For this exercise I calculated the effective electron mass, minimum direct gap and effective hole mass of 13 crystals that contain aluminium with MS2, running GPAW, and collected the results in the table below. All calculations start from structures relaxed with another method, r2SCAN. Only the mean atomic mass is not a calculated result here. The formula determines it.

```json
[
  {"crystal": "AlGaIn2O6", "structure": "Cm", "mean atomic mass (u)": 42.23, "electron mass (mₑ)": 0.223, "minimum direct gap (eV)": 1.809, "hole mass (mₑ)": 2.05},
  {"crystal": "CaHfAl2O6", "structure": "P4/mmm", "mean atomic mass (u)": 36.85, "electron mass (mₑ)": 0.577, "minimum direct gap (eV)": 3.109, "hole mass (mₑ)": 0.81},
  {"crystal": "BaHfAl2O6", "structure": "P4/mmm", "mean atomic mass (u)": 46.58, "electron mass (mₑ)": 0.535, "minimum direct gap (eV)": 2.712, "hole mass (mₑ)": 1.91},
  {"crystal": "Al2TeSe4", "structure": "I4/m", "mean atomic mass (u)": 71.06, "electron mass (mₑ)": 0.725, "minimum direct gap (eV)": 2.127, "hole mass (mₑ)": 0.97},
  {"crystal": "Al8AsP7", "structure": "Cm", "mean atomic mass (u)": 31.72, "electron mass (mₑ)": 0.322, "minimum direct gap (eV)": 1.928, "hole mass (mₑ)": 0.37},
  {"crystal": "LuAlGa2O6", "structure": "R3", "mean atomic mass (u)": 43.74, "electron mass (mₑ)": 0.307, "minimum direct gap (eV)": 3.557, "hole mass (mₑ)": 2.05},
  {"crystal": "Al2SbP", "structure": "P3m1", "mean atomic mass (u)": 51.67, "electron mass (mₑ)": 0.190, "minimum direct gap (eV)": 0.848, "hole mass (mₑ)": 0.29},
  {"crystal": "ScAlO3", "structure": "cubic perovskite", "mean atomic mass (u)": 23.99, "electron mass (mₑ)": 0.616, "minimum direct gap (eV)": 2.680, "hole mass (mₑ)": 0.66},
  {"crystal": "AlIn2As3", "structure": "Pm", "mean atomic mass (u)": 80.23, "electron mass (mₑ)": 0.054, "minimum direct gap (eV)": 0.673, "hole mass (mₑ)": 0.12},
  {"crystal": "AlB2SbP2", "structure": "P3m1", "mean atomic mass (u)": 38.72, "electron mass (mₑ)": 0.360, "minimum direct gap (eV)": 1.204, "hole mass (mₑ)": 0.31},
  {"crystal": "LuAlGa2Se6", "structure": "R3", "mean atomic mass (u)": 81.52, "electron mass (mₑ)": 0.117, "minimum direct gap (eV)": 0.743, "hole mass (mₑ)": 0.77},
  {"crystal": "HfAl2PbO6", "structure": "P4/mmm", "mean atomic mass (u)": 53.56, "electron mass (mₑ)": 0.494, "minimum direct gap (eV)": 3.010, "hole mass (mₑ)": 0.44},
  {"crystal": "AlTlAsP", "structure": "R3m", "mean atomic mass (u)": 84.31, "electron mass (mₑ)": 0.047, "minimum direct gap (eV)": 0.490, "hole mass (mₑ)": 0.11}
]
```

As a rule, where the minimum direct gap is larger, the effective electron mass is larger too. There are exceptions, such as LuAlGa2O6 and Al2TeSe4: LuAlGa2O6 has the larger minimum direct gap (3.557 eV against 2.127 eV), yet its effective electron mass is smaller (0.307 mₑ against 0.725 mₑ). Of all entries, LuAlGa2O6 has the largest minimum direct gap, at 3.557 eV, and AlTlAsP the smallest, at 0.490 eV.